The following table gathers calculated values of the bulk modulus and longitudinal speed of sound for 10 crystals that contain oxygen. All of them come from rVV10 calculations carried out in the unnamed code.

| crystal | structure | bulk modulus (GPa) | longitudinal speed of sound (km/s) |
|---|---|---|---|
| Ta2O5 | C2/m | 201 | 6.1 |
| Ba2TiRuO6 | P4/mmm | 162 | 6.6 |
| Nb2O5 | C2/m | 152 | 7.1 |
| ZnWO4 | P2/c | 145 | 5.3 |
| La2MnCdO6 | R-3 | 137 | 5.2 |
| V2O5 | P-1 | 66 | 5.6 |
| BiSbAs2O8 | Pm | 47 | 3.9 |
| SnO | Pnma | 20 | 2.5 |
| Ag2C2SN2O | Pm | 17 | 2.4 |
| Cu2C2SN2O | Pm | 16 | 2.8 |

Crystals with a higher longitudinal speed of sound mostly show a higher bulk modulus too, even if a few do not follow this pattern. Compare Nb2O5 with Ta2O5. Although Nb2O5 has the higher longitudinal speed of sound (7.1 km/s versus 6.1 km/s), its bulk modulus of 152 GPa is lower than that of Ta2O5, which is 201 GPa. The longitudinal speed of sound spans a range from 2.4 km/s for Ag2C2SN2O to 7.1 km/s for Nb2O5.

It should be kept in mind that some of these crystals exist only on paper. The calculations do not show whether each of them can actually be made.